Bulk modulus and elastic constant C13 of crystals that contain copper

This section reports calculated bulk modulus and elastic constant C13 for 11 crystals that contain copper. All values come from MACE-MPA-0 calculations carried out in MACE 0.3.16.

```
crystal             bulk modulus (GPa)  C13 (GPa)
La2GaCu (P4/mmm)                 48.20         42
La2CuAgSi2 (P-6m2)               59.38         38
ZnCd2CuO4 (P3m1)                104.92         88
Al2Ga2Cu7 (P-6m2)               110.59         49
Zn4CuO5 (R3m)                   125.88         86
ScAlCu2O4 (P-3m1)               135.63         88
Sc3GaCu4O8 (P-3m1)              137.36         95
ScAl3Cu2O8 (R-3m)               162.75        100
Al4Ni5Cu (P4/mmm)               165.85        147
CrFeNiCu (P4mm)                 166.51        134
LiCuOs2O6 (R32)                 193.32        158
```

- The highest bulk modulus in the table belongs to LiCuOs2O6 (193.32 GPa). The lowest bulk modulus belongs to La2GaCu (48.20 GPa).
- Crystals with a higher bulk modulus tend, on the whole, to have a higher elastic constant C13 as well.
- One departure from the trend involves Zn4CuO5 and ZnCd2CuO4. The bulk modulus is 125.88 GPa for Zn4CuO5 and 104.92 GPa for ZnCd2CuO4, whereas the elastic constant C13 is 86 GPa and 88 GPa respectively, so the elastic constant C13 of Zn4CuO5 is lower despite its higher bulk modulus.
- Splitting the table, the 3 entries that contain gallium average 98.72 GPa in bulk modulus, compared with 139.28 GPa for the others.